Calculations with PET-OMat-S in UPET 0.3.1 gave the formation energy, volume per atom and shear modulus shown below for 8 crystals that contain magnesium. Whether all listed crystals can be made is not established by these calculations. Some are known only on paper.

```
crystal             formation energy (eV/atom)  volume per atom (Å³)  shear modulus (GPa)
MgHg2Te3 (Imm2)                         -0.389                36.048                13.13
LiY3Mg2Pd2 (R-3m)                       -0.310                23.947                 9.76
MgVAsP (P-6m2)                          -0.421                17.009                38.67
MgZrInNi2 (Cmmm)                        -0.312                16.994                41.73
MgCdSi2P4 (I-4)                         -0.328                21.419                35.86
MgCo6Si5Ge (P-6m2)                      -0.397                12.136               101.27
Mg3Zn2CdTe6 (P3m1)                      -0.660                33.184                14.41
MgZn2CdSe2S2 (Cm)                       -0.859                24.125                21.93
```

- The shear modulus ranges from 9.76 GPa for LiY3Mg2Pd2 to 101.27 GPa for MgCo6Si5Ge.
- Most crystals with a larger volume per atom show a lower shear modulus.
- The tendency does not hold for Mg3Zn2CdTe6 and LiY3Mg2Pd2. Although Mg3Zn2CdTe6 has the larger volume per atom, 33.184 Å³ against 23.947 Å³, its shear modulus of 14.41 GPa is higher than the 9.76 GPa of LiY3Mg2Pd2.